### Crystals of four elements and their computed density, formation energy and band gap

For 10 crystals of four elements I ran MS2 calculations in VASP. The table shows the resulting density, formation energy and band gap. The average atomic mass is fixed by the formula, so it doesn't depend on the calculations.

```json
[
  {"crystal": "GaBPN", "structure": "Pmn2_1", "density (g/cm³)": 4.510, "mean atomic mass (u)": 31, "formation energy (eV/atom)": -0.4809, "band gap (eV)": 1.4},
  {"crystal": "Li2TaVO6", "structure": "P4/m", "density (g/cm³)": 5.460, "mean atomic mass (u)": 34, "formation energy (eV/atom)": -2.4883, "band gap (eV)": 1.1},
  {"crystal": "Al2Ga2AsP3", "structure": "Amm2", "density (g/cm³)": 3.591, "mean atomic mass (u)": 45, "formation energy (eV/atom)": -0.5582, "band gap (eV)": 1.7},
  {"crystal": "YAlInN3", "structure": "C2/m", "density (g/cm³)": 6.252, "mean atomic mass (u)": 45, "formation energy (eV/atom)": -0.7973, "band gap (eV)": 1.7},
  {"crystal": "BaCaZr2O6", "structure": "I-42m", "density (g/cm³)": 5.441, "mean atomic mass (u)": 46, "formation energy (eV/atom)": -3.4572, "band gap (eV)": 4.0},
  {"crystal": "Sr2HfSnO6", "structure": "C2/m", "density (g/cm³)": 7.027, "mean atomic mass (u)": 57, "formation energy (eV/atom)": -3.0325, "band gap (eV)": 4.5},
  {"crystal": "AlAgSeS", "structure": "I2_12_12_1", "density (g/cm³)": 4.520, "mean atomic mass (u)": 61, "formation energy (eV/atom)": -0.7180, "band gap (eV)": 2.0},
  {"crystal": "Ca3Ag3SbP2", "structure": "P-6", "density (g/cm³)": 5.410, "mean atomic mass (u)": 70, "formation energy (eV/atom)": -0.7138, "band gap (eV)": 0.0},
  {"crystal": "TiTaNbCo9", "structure": "P4mm", "density (g/cm³)": 10.323, "mean atomic mass (u)": 71, "formation energy (eV/atom)": -0.2443, "band gap (eV)": 0.0},
  {"crystal": "AlGaSbAs", "structure": "R3m", "density (g/cm³)": 4.739, "mean atomic mass (u)": 73, "formation energy (eV/atom)": -0.3097, "band gap (eV)": 0.7}
]
```

- Crystals with a larger band gap mostly have a lower formation energy, though not in every case.
- It doesn't hold for every pair. For Al2Ga2AsP3 I get a band gap of 1.7 eV and a formation energy of -0.5582 eV/atom, for Li2TaVO6 a band gap of 1.1 eV and a formation energy of -2.4883 eV/atom, so Al2Ga2AsP3 has the larger band gap but its formation energy is higher.
- Taking only the 3 crystals that contain oxygen, the average formation energy is -2.9927 eV/atom. The remaining crystals average -0.5460 eV/atom.